## Exercise: ionisation energy, band gap and electron affinity for films that contain barium

The ionisation energy, band gap and electron affinity of 9 films that contain barium were calculated with LDA. The program was GPAW. The results are in the table. The structures used here come from an earlier relaxation with PBEsol.

\begin{tabular}{lrrrrr}
\hline
crystal & crystal structure & film & ionisation energy (eV) & band gap (eV) & electron affinity (eV) \\
\hline
BaTa2O6(100) & Pbam & 12.2 Å & 6.16 & 2.6 & 3.554 \\
BaSrI2F2(010) & P2\_1/m & 9.1 Å & 6.14 & 4.0 & 2.125 \\
BaTiAg2Se4(001) & I222 & 4.2 Å & 5.82 & 1.5 & 4.326 \\
Ba2Ca3Cl10(001) & – & 10 Å, Ba at the surface & 5.56 & 4.1 & 1.481 \\
BaPbTe2(110) & – & 10 Å, Pb at the surface & 5.52 & 0.7 & 4.786 \\
BaSrTe2(110) & – & 10 Å, Sr at the surface & 4.54 & 1.5 & 3.002 \\
BaTe(110) & – & 10 Å, Ba at the surface & 4.23 & 1.4 & 2.793 \\
BaZnAsF(100) & P4/nmm & 4.2 Å & 4.13 & 0.9 & 3.180 \\
BaSrPI(11-20) & R3m & 6.9 Å & 3.28 & 0.6 & 2.684 \\
\hline
\end{tabular}

Sort the crystals by ionisation energy. The band gap then mostly grows as well. So a higher ionisation energy tends to mean a larger band gap. The trend has exceptions. One is BaTa2O6(100). Its ionisation energy is 6.16 eV, above the 5.56 eV of Ba2Ca3Cl10(001). But its band gap, 2.6 eV, is smaller than the 4.1 eV of Ba2Ca3Cl10(001). The tendency fails for BaPbTe2(110) and BaTe(110) too. For BaPbTe2(110), the ionisation energy is 5.52 eV. For BaTe(110), it is 4.23 eV. So BaPbTe2(110) has the higher ionisation energy. But the band gap of BaPbTe2(110) is 0.7 eV, and that of BaTe(110) is 1.4 eV. The band gap of BaPbTe2(110) is therefore smaller. Of all the crystals, Ba2Ca3Cl10(001) has the largest band gap. It is 4.1 eV. At the other end stands BaSrPI(11-20), with 0.6 eV.